The shear modulus, transverse speed of sound and longitudinal speed of sound of crystals that contain sulfur

Using PET-OMat-S calculations run in UPET 0.3.1, the shear modulus, transverse speed of sound and longitudinal speed of sound were determined for 17 crystals that contain sulfur. The results are shown below. Unlike the other columns, the mean atomic mass does not come from the calculations. It is fixed by the formula of each crystal.

```
crystal          structure  shear modulus (GPa)  mean atomic mass (u)  transverse speed of sound (km/s)  longitudinal speed of sound (km/s)
CuGeTeS                R3m                17.71                    74                              1.70                               3.835
Cd6Te3Se2S            P31m                13.62                   104                              1.60                               3.294
MgS            zinc blende                19.60                    28                              3.11                               6.340
Nb5S4                 I4/m                76.86                    66                              3.51                               6.211
Na2In3AgS6            C2/m                22.38                    58                              2.23                               4.189
Zn3Cd2Te2S3            R3m                19.52                    77                              2.00                               3.883
MnCu3Se2S2            Cmm2                15.10                    58                              1.82                               3.337
Zn4Be2Te2Se3S           Cm                28.67                    67                              2.42                               4.373
NiAuS2                R-3m                26.83                    80                              1.89                               4.041
Ba4SnPb3S8              P1                14.44                    97                              1.69                               3.046
MgCd3HgS5              R3m                17.55                    72                              1.94                               4.043
LiCu4S4              P-3m1                15.98                    43                              1.89                               4.061
MnCu2SnSe2S2       P-42_1m                21.46                    65                              2.10                               4.244
HfTiS4                  Pc                40.65                    59                              2.79                               5.329
AgHgSCl               Pmma                 5.88                    94                              1.01                               2.370
Mg3Cd3SeS5            P3m1                17.77                    54                              2.23                               4.606
Zn3Cd3SeS5            P3m1                22.96                    64                              2.24                               4.393
```

Of the crystals listed, MgS has the highest longitudinal speed of sound (6.340 km/s), while the lowest longitudinal speed of sound belongs to AgHgSCl (2.370 km/s). In these crystals, a higher longitudinal speed of sound generally goes along with a higher transverse speed of sound.

A counterexample is provided by LiCu4S4, whose longitudinal speed of sound of 4.061 km/s is higher than the 3.883 km/s of Zn3Cd2Te2S3, while its transverse speed of sound of 1.89 km/s is lower than that of Zn3Cd2Te2S3, which is 2.00 km/s. A further exception is found in Mg3Cd3SeS5 and Zn4Be2Te2Se3S. With 4.606 km/s, Mg3Cd3SeS5 has a higher longitudinal speed of sound than Zn4Be2Te2Se3S, which has 4.373 km/s, but the transverse speed of sound of Mg3Cd3SeS5, 2.23 km/s, is lower than the 2.42 km/s of Zn4Be2Te2Se3S. The 3 crystals that contain magnesium have a mean longitudinal speed of sound of 4.996 km/s, while the mean for the remaining crystals is 4.043 km/s. Whether all of these crystals can be made is not something calculations of this kind can show, and some exist only on paper.